For 12 films with (11-20) faces I calculated the surface energy and ionisation energy with PBE+D3(BJ) in SIESTA. The results are in the table that follows.

| crystal | crystal structure | film | surface energy (J/m²) | ionisation energy (eV) |
|---|---|---|---|---|
| RbLaCl4(11-20) | R-3m | 5.1 Å | 0.25 | 6.74 |
| CsRbH2(11-20) | R-3m | 4.4 Å | 0.28 | 2.89 |
| HgCdTe2(11-20) | R3m | 9.2 Å | 0.38 | 5.04 |
| CdSe(11-20) | wurtzite | 8.6 Å | 0.43 | 5.94 |
| ZnHgSeS(11-20) | P3m1 | 8.3 Å | 0.43 | 5.96 |
| Cd2SeS(11-20) | P3m1 | 8.6 Å | 0.46 | 6.06 |
| AlInBiSb(11-20) | R3m | 6.9 Å | 0.59 | 4.31 |
| KCaCO3F(11-20) | P-6m2 | 12.7 Å | 0.69 | 5.58 |
| AlGaSbAs(11-20) | P3m1 | 6.3 Å | 0.70 | 4.93 |
| SrCaF4(11-20) | R-3m | 4.0 Å | 0.74 | 6.75 |
| Li3As(11-20) | P6/mmm | 6.8 Å | 0.81 | 3.74 |
| Al2PN(11-20) | R3m | 8.6 Å | 0.84 | 4.87 |

Within this table, the surface energy does not follow the ionisation energy in either direction. The ionisation energy of RbLaCl4(11-20), 6.74 eV, is close to that of SrCaF4(11-20), 6.75 eV. Their surface energies are not close: 0.25 J/m² for RbLaCl4(11-20) and 0.74 J/m² for SrCaF4(11-20). The ionisation energy ranges from 2.89 eV for CsRbH2(11-20) to 6.75 eV for SrCaF4(11-20).